**Computed values of longitudinal speed of sound, shear modulus and formation energy, crystals of space group Cm**

Listed below are the longitudinal speed of sound, shear modulus and formation energy of 11 crystals of space group Cm, as calculated with PET-MAD-S 1.6 in UPET 0.3.1.

| crystal | longitudinal speed of sound (km/s) | shear modulus (GPa) | formation energy (eV/atom) |
|---|---|---|---|
| Sc5GaN6 | 7.69 | 65 | −1.80 |
| Mg6Se5S | 4.85 | 18 | −1.51 |
| Mg4TeS3 | 5.32 | 18 | −1.48 |
| Y3ScGaInN6 | 6.15 | 52 | −1.35 |
| Be6TeS5 | 7.53 | 61 | −1.07 |
| ScGa2N3 | 7.19 | 72 | −1.04 |
| HfSi3Ge2N8 | 8.77 | 178 | −0.74 |
| ZnCd3Te2SeS | 3.56 | 17 | −0.67 |
| Pb6Te3Se2S | 3.02 | 22 | −0.59 |
| AlGa2In3Sb6 | 3.79 | 24 | −0.22 |
| Ga6Bi5Sb | 3.32 | 25 | −0.06 |

Crystals with a higher longitudinal speed of sound mostly have a higher shear modulus as well. An exception: Mg4TeS3 has a longitudinal speed of sound of 5.32 km/s and Ga6Bi5Sb one of 3.32 km/s, so the longitudinal speed of sound of Mg4TeS3 is higher. Even so, the shear modulus of Mg4TeS3 (18 GPa) is lower than that of Ga6Bi5Sb (25 GPa). ZnCd3Te2SeS and Pb6Te3Se2S form a further exception: ZnCd3Te2SeS has the higher longitudinal speed of sound of the two (3.56 km/s against 3.02 km/s), but its shear modulus is lower than that of Pb6Te3Se2S (17 GPa against 22 GPa). The mean longitudinal speed of sound is 7.45 km/s for the 4 crystals that contain nitrogen and 4.48 km/s for all others. Looking at the longitudinal speed of sound column, the values range from 3.02 km/s for Pb6Te3Se2S up to 8.77 km/s for HfSi3Ge2N8.